Calculated outward shift of the neighbours and maximum shift of a host atom of point defects in crystals that contain selenium

For 14 point defects in crystals that contain selenium, the outward shift of the neighbours and maximum shift of a host atom given below were obtained from rev-vdW-DF2 calculations carried out in VASP 6.6.1.

\begin{tabular}{lrrrr}
\hline
crystal & crystal structure & defect & mean outward shift of neighbours (Å) & max. shift of a host atom (Å) \\
\hline
ZrSeS & P3m1 & S-on-Se antisite, cell of 27 atoms & 0.0 & 0.02 \\
PtSeS & P3m1 & S-on-Se antisite (site 2 of 4), cell of 36 atoms & 0.0 & 0.06 \\
Mo4Te4Se3S & Pm & Se vacancy (site 3 of 3), cell of 23 atoms & 0.0 & 0.06 \\
NbW2MoSe8 & Pmm2 & Se vacancy (next to 1 Mo and 2 W), cell of 23 atoms & 0.0 & 0.07 \\
TaMoSeS3 & P3m1 & Ta vacancy, cell of 23 atoms & 0.0 & 0.08 \\
Mo4Se3S5 & P3m1 & S vacancy (site 1 of 5), cell of 35 atoms & 0.0 & 0.09 \\
TiWSe2S2 & P-6m2 & S-on-W antisite, cell of 24 atoms & 0.1 & 0.12 \\
SnBiSbSe4 & R3m & Sn vacancy, cell of 27 atoms & -0.1 & 0.15 \\
WMoSe4 & P-6m2 & W-on-Se antisite (next to 3 W), cell of 24 atoms & -0.2 & 0.16 \\
Pt3Se4S2 & P3m1 & S vacancy (site 1 of 2), cell of 35 atoms & 0.1 & 0.21 \\
ZrMoTe2Se2 & Pm & Mo vacancy, cell of 23 atoms & 0.0 & 0.39 \\
SnSeS & P3m1 & Sn-on-Se antisite, cell of 27 atoms & 0.0 & 0.57 \\
AlSe & C2/m & Al vacancy, cell of 35 atoms & -0.4 & 0.99 \\
Ti2Mo2Se7S & P3m1 & Ti vacancy (site 1 of 2), cell of 35 atoms & 0.4 & 1.15 \\
\hline
\end{tabular}

The largest maximum shift of a host atom in the table belongs to the Ti vacancy in Ti2Mo2Se7S (1.15 Å), the smallest maximum shift of a host atom to the S-on-Se antisite in ZrSeS (0.02 Å). No clear relation between outward shift of the neighbours and maximum shift of a host atom is apparent in this table.